This table holds calculated values of maximum gap near the Fermi level and distance to the site's neighbours for 14 point defects in crystals that contain selenium. The calculations used PBEsol and were run in VASP.

| crystal | crystal structure | defect | max. gap near the Fermi level (eV) | mean distance to neighbours (Å) |
|---|---|---|---|---|
| Cu2ZnSnSe4 | I-42m | Cd-doped, cell of 32 atoms | 0.24 | 2.62 |
| MnSe | rock salt | Sb-doped, cell of 28 atoms | 0.35 | 2.80 |
| As2Se3 | – | 25% Si, sheet | 0.40 | 2.52 |
| Zn2TeSe | P3m1 | P-doped, cell of 36 atoms | 0.56 | 2.30 |
| BiSbSe3 | – | Mg-doped, sheet, cell of 20 atoms | 0.63 | 2.78 |
| BiSb3Te4Se2 | – | Ge-doped, sheet, cell of 20 atoms | 0.64 | 2.88 |
| GeSb2Te3Se | – | Pb-doped, sheet, cell of 28 atoms | 0.65 | 3.14 |
| BiSbTeSe2 | – | 14.3% I, sheet | 0.77 | 3.32 |
| ZnSe | wurtzite | 8.33% Cu, +2% biaxial strain in the (0001) plane | 0.96 | 2.41 |
| Sn3Se2S4 | – | Cl-doped, sheet, cell of 27 atoms | 0.97 | 2.77 |
| BeCd3SeS3 | R3m | Cl-doped, cell of 32 atoms | 1.25 | 2.20 |
| Zn3SeS2 | P3m1 | Cl-doped, cell of 24 atoms | 1.29 | 2.54 |
| Ga3In3Se4S2 | – | 25% Cl, sheet | 1.43 | 2.64 |
| MgSe | wurtzite | 4.17% S | 2.54 | 2.47 |

The maximum gap near the Fermi level spans from 0.24 eV for Cd-doped Cu2ZnSnSe4 to 2.54 eV for MgSe with 4.17% S. Sorting the crystals by maximum gap near the Fermi level gives no recognizable pattern in the distance to the site's neighbours.